Calculations with r2SCAN+D3(BJ), carried out in VASP, gave the density of states near the Fermi level, defect formation energy and maximum shift of a host atom of 13 point defects in crystals that contain tantalum shown in the table.

```json
[
  {"crystal": "Ta2WMoS8", "crystal structure": "Pmm2", "defect": "Ta vacancy (site 2 of 2), cell of 23 atoms", "DOS within 0.4 eV of the Fermi level (states/eV per atom)": 0.47, "defect formation energy (eV)": 6.980, "max. shift of a host atom (Å)": 0.09},
  {"crystal": "TaW3S8", "crystal structure": "Pmm2", "defect": "W vacancy (site 3 of 3), cell of 23 atoms", "DOS within 0.4 eV of the Fermi level (states/eV per atom)": 0.49, "defect formation energy (eV)": 6.551, "max. shift of a host atom (Å)": 0.10},
  {"crystal": "TaWS4", "crystal structure": "P-6m2", "defect": "W vacancy, cell of 23 atoms", "DOS within 0.4 eV of the Fermi level (states/eV per atom)": 0.60, "defect formation energy (eV)": 6.428, "max. shift of a host atom (Å)": 0.11},
  {"crystal": "TiTa2MoS8", "crystal structure": "Pmm2", "defect": "Ta vacancy (site 2 of 2), cell of 23 atoms", "DOS within 0.4 eV of the Fermi level (states/eV per atom)": 0.55, "defect formation energy (eV)": 5.910, "max. shift of a host atom (Å)": 0.11},
  {"crystal": "TaSnS4", "crystal structure": "P-3m1", "defect": "Sn vacancy, cell of 23 atoms", "DOS within 0.4 eV of the Fermi level (states/eV per atom)": 0.63, "defect formation energy (eV)": 5.717, "max. shift of a host atom (Å)": 0.02},
  {"crystal": "Ta2Mo2Se7S", "crystal structure": "P3m1", "defect": "Ta vacancy (next to 3 S and 3 Se), cell of 35 atoms", "DOS within 0.4 eV of the Fermi level (states/eV per atom)": 0.27, "defect formation energy (eV)": 4.256, "max. shift of a host atom (Å)": 1.63},
  {"crystal": "TaSnSe4", "crystal structure": "P2/m", "defect": "Ta vacancy, cell of 23 atoms", "DOS within 0.4 eV of the Fermi level (states/eV per atom)": 0.30, "defect formation energy (eV)": 4.043, "max. shift of a host atom (Å)": 0.78},
  {"crystal": "ZrTaS4", "crystal structure": "P2/m", "defect": "S vacancy (next to 1 Ta and 2 Zr), cell of 23 atoms", "DOS within 0.4 eV of the Fermi level (states/eV per atom)": 0.41, "defect formation energy (eV)": 3.651, "max. shift of a host atom (Å)": 0.45},
  {"crystal": "TaMoSe2S2", "crystal structure": "R3m", "defect": "Se vacancy (next to 3 Ta), cell of 23 atoms", "DOS within 0.4 eV of the Fermi level (states/eV per atom)": 0.19, "defect formation energy (eV)": 2.400, "max. shift of a host atom (Å)": 0.41},
  {"crystal": "TaMoSe4", "crystal structure": "P-6m2", "defect": "Ta interstitial, cell of 25 atoms", "DOS within 0.4 eV of the Fermi level (states/eV per atom)": 0.29, "defect formation energy (eV)": 1.542, "max. shift of a host atom (Å)": 0.20},
  {"crystal": "TaSe2", "crystal structure": "P6_3/mmc", "defect": "Ta vacancy (site 1 of 2), cell of 35 atoms", "DOS within 0.4 eV of the Fermi level (states/eV per atom)": 0.57, "defect formation energy (eV)": 1.142, "max. shift of a host atom (Å)": 0.10},
  {"crystal": "Ta2Se", "crystal structure": "P4/nmm", "defect": "B interstitial, cell of 25 atoms", "DOS within 0.4 eV of the Fermi level (states/eV per atom)": 0.52, "defect formation energy (eV)": 0.998, "max. shift of a host atom (Å)": 0.36},
  {"crystal": "TaNbPdS6", "crystal structure": "Cm", "defect": "Ta interstitial, cell of 28 atoms", "DOS within 0.4 eV of the Fermi level (states/eV per atom)": 0.27, "defect formation energy (eV)": -0.552, "max. shift of a host atom (Å)": 0.16}
]
```

On the whole, the maximum shift of a host atom and the density of states near the Fermi level moved in opposite directions: crystals whose maximum shift of a host atom was larger mostly had a lower density of states near the Fermi level. Compared with the Ta vacancy in Ta2WMoS8, the W vacancy in TaWS4 had a larger maximum shift of a host atom (0.11 Å against 0.09 Å) but a higher density of states near the Fermi level (0.60 states/eV per atom against 0.47 states/eV per atom), contrary to the trend.